Computed degree of spin polarisation near the Fermi level, net spin moment per atom and density of states near the Fermi level for crystals that contain vanadium

For 10 crystals that contain vanadium, the degree of spin polarisation near the Fermi level, net spin moment per atom and density of states near the Fermi level given in the table were obtained from PBEsol calculations performed with FLEUR. The crystal structures used in these calculations had previously been relaxed at the PBE level. The column of mean atomic masses is derived from the formulas and is not a result of the calculations.

| crystal | degree of spin polarisation (%) | mean atomic mass (u) | net moment per atom (μB) | DOS within 0.2 eV of the Fermi level (states/eV per atom) |
|---|---|---|---|---|
| Lu2VCrO6 (P4/mmm) | 29 | 54.9 | 0.42 | 0.348 |
| Hf2TiVN4 (P2/m) | 6 | 64.0 | 0.09 | 0.420 |
| TiVCrN3 (P3m1) | 2 | 32.1 | 0.39 | 0.532 |
| VSi2BiS2 (P4mm) | 41 | 63.4 | 0.13 | 0.544 |
| VMnN2 (R-3m) | 11 | 33.5 | 0.80 | 0.720 |
| HfVN2 (P4/mmm) | 45 | 64.4 | 0.32 | 0.738 |
| V2GaAg4Si (R-3m) | 66 | 78.9 | 0.59 | 0.952 |
| TaVGe2 (R-3m) | 33 | 94.3 | 0.21 | 1.046 |
| V2Te3 (R-3) | 83 | 96.9 | 0.79 | 1.053 |
| VPd3 (Cu3Au type) | 89 | 92.6 | 0.31 | 1.208 |

Of all entries, VPd3 shows the highest degree of spin polarisation near the Fermi level, 89 %, and TiVCrN3 the lowest, 2 %. Across the table, the density of states near the Fermi level generally follows the degree of spin polarisation near the Fermi level: where the degree of spin polarisation near the Fermi level is higher, the density of states near the Fermi level is usually higher too.

Not all pairs follow the trend. For Lu2VCrO6, the degree of spin polarisation near the Fermi level is higher than for TiVCrN3 (29 % against 2 %), while the density of states near the Fermi level of Lu2VCrO6 (0.348 states/eV per atom) is lower than that of TiVCrN3 (0.532 states/eV per atom). Averaged over the 4 crystals that contain nitrogen, the degree of spin polarisation near the Fermi level is 16 %, compared with 57 % for the others.